I calculated the substitution energy and change in volume per atom of 9 point defects in crystals that contain silicon with PBEsol, using the unnamed plane-wave code, and the table lists the results.

```
crystal,crystal structure,defect,substitution energy (eV),change in volume (%)
CoSi,P2_13,"Nb-doped, cell of 32 atoms",2.77,3.8
TiSi,Pnma,"Cd-doped, cell of 32 atoms",2.71,2.1
WSi2,P6_222,"Au-doped, cell of 27 atoms",1.39,2.0
In2Si2O7,Fd-3m,"Ge-doped, cell of 44 atoms",3.02,1.3
SiC,zinc blende,"Ga-doped, cell of 54 atoms",2.63,0.7
MoSi2,P6_222,"Ga-doped, cell of 27 atoms",0.33,0.7
CoSi2,fluorite,"Ni-doped, cell of 24 atoms",0.03,0.2
HfTi3Si4,Pm,"Sc-doped, cell of 32 atoms",0.09,0.2
BaSi2,Pnma,"Pd-doped, cell of 24 atoms",0.56,-2.3
```

Where one crystal has a higher substitution energy than another, its change in volume per atom is usually larger too. The change in volume per atom of Ge-doped In2Si2O7 is smaller than that of Cd-doped TiSi (1.3 % against 2.1 %), even though Ge-doped In2Si2O7 has the higher substitution energy (3.02 eV against 2.71 eV). I find the largest change in volume per atom for Nb-doped CoSi and the smallest for Pd-doped BaSi2, at 3.8 % and −2.3 % respectively. I treat the defects as neutral and take their energies for atoms exchanged with the pure elements.